A table of minimum direct gaps for crystals that contain magnesium

For 10 crystals that contain magnesium, we calculate the minimum direct gaps with r2SCAN, running the calculations in VASP, and collect the results in the table below. The structures come from an earlier relaxation with PBEsol. The mean atomic mass does not come from the calculations. It follows directly from the chemical formula.

```
crystal,structure,minimum direct gap (eV),mean atomic mass (u)
MgCd4Te3Se2,I-4m2,1.308,101
Mg3Te2Se,Imm2,2.854,68
MgCd2S3,I-4m2,2.265,58
MgSnO3,R-3,3.703,38
MgAgF3,cubic perovskite,3.209,38
Mg3ZnS4,P-6m2,2.219,33
MgSnB2O6,R-3,4.640,26
Ca2Mg2OF6,Pmmn,5.322,24
Ca2MgAs2H4O10,P-1,4.754,22
Li2MgGeO4,C2/m,4.261,22
```

The table shows an opposing tendency: a larger minimum direct gap usually goes with a lower mean atomic mass. Compare Mg3Te2Se with Mg3ZnS4. The minimum direct gap is larger for Mg3Te2Se, 2.854 eV against 2.219 eV, and still the mean atomic mass of Mg3Te2Se is higher: 68 u against 33 u. No crystal here has a minimum direct gap above that of Ca2Mg2OF6, 5.322 eV, and none falls below that of MgCd4Te3Se2, 1.308 eV. The mean minimum direct gap reaches 4.536 eV in the 5 crystals that contain oxygen and 2.371 eV in the remaining crystals.